## Computed electron affinity, ionisation energy and minimum direct gap in films with (100) faces that contain selenium

Each of the 8 films with (100) faces that contain selenium below was calculated with PBEsol in GPAW, and the table gives the resulting electron affinity, ionisation energy and minimum direct gap. All structures used here come from an earlier relaxation with PBE.

| crystal | crystal structure | film | electron affinity (eV) | ionisation energy (eV) | minimum direct gap (eV) |
|---|---|---|---|---|---|
| SrAgSeF(100) | P4/nmm | 8.4 Å | 3.027 | 3.769 | 0.742 |
| Pb3SeS2(100) | C2/m | 12.9 Å | 3.525 | 4.479 | 0.954 |
| SnPbSe2(100) | P4/nmm | 8.7 Å | 3.575 | 4.378 | 0.850 |
| Na3PSe4(100) | P-42_1c | 11.1 Å | 3.978 | 5.420 | 1.442 |
| In2SeS(100) | Pmn2_1 | 8.2 Å | 4.455 | 5.715 | 1.260 |
| GaPSe4(100) | I-4 | 12.0 Å | 4.582 | 5.857 | 1.358 |
| HfSiSe(100) | P4/nmm | 7.1 Å | 4.753 | 4.955 | 0.256 |
| Zr3Se2O4(100) | – | 7 Å, Se at the surface | 5.257 | 5.453 | 0.195 |

No crystal here has an electron affinity above that of Zr3Se2O4(100), which is 5.257 eV, and none has one below that of SrAgSeF(100), which is 3.027 eV. As a tendency, the crystals with the larger electron affinities are also those with the higher ionisation energies, with some exceptions. HfSiSe(100) and In2SeS(100) go the other way. Although the electron affinity of HfSiSe(100) is larger (4.753 eV versus 4.455 eV), its ionisation energy of 4.955 eV is lower than the 5.715 eV found for In2SeS(100).